## Calculated values of band gap, layer spacing and mean nearest-neighbour distance for sheets that contain selenium

For 7 sheets that contain selenium I calculated the band gap, layer spacing and mean nearest-neighbour distance with PBE+D4, running the calculations in CP2K. The results are in the table that follows.

```
crystal                     form  band gap (eV)  layer spacing (Å)  mean nearest-neighbour distance (Å)
GaSe                    2 layers            1.5             7.9382                                 2.46
Ga2TeSe                 2 layers            1.0             8.3918                                 2.52
GaSbTeSe2               3 layers            0.0             9.4246                                 2.77
InSbSe3                 2 layers            0.5             9.2807                                 2.78
Bi2Se3      parallel, Se over Se            0.7            10.5412                                 2.91
Bi4Te2Se3S              2 layers            0.4             9.7636                                 2.94
Sb2Te2Se                3 layers            0.3             9.7322                                 2.97
```

Of all the crystals here, Sb2Te2Se has the largest mean nearest-neighbour distance (2.97 Å), while GaSe has the smallest (2.46 Å). Crystals with a larger layer spacing mostly have a larger mean nearest-neighbour distance as well. Compare Bi2Se3 with Sb2Te2Se. Although Bi2Se3 has the larger layer spacing, 10.5412 Å against 9.7322 Å, its mean nearest-neighbour distance of 2.91 Å is smaller than that of Sb2Te2Se, 2.97 Å.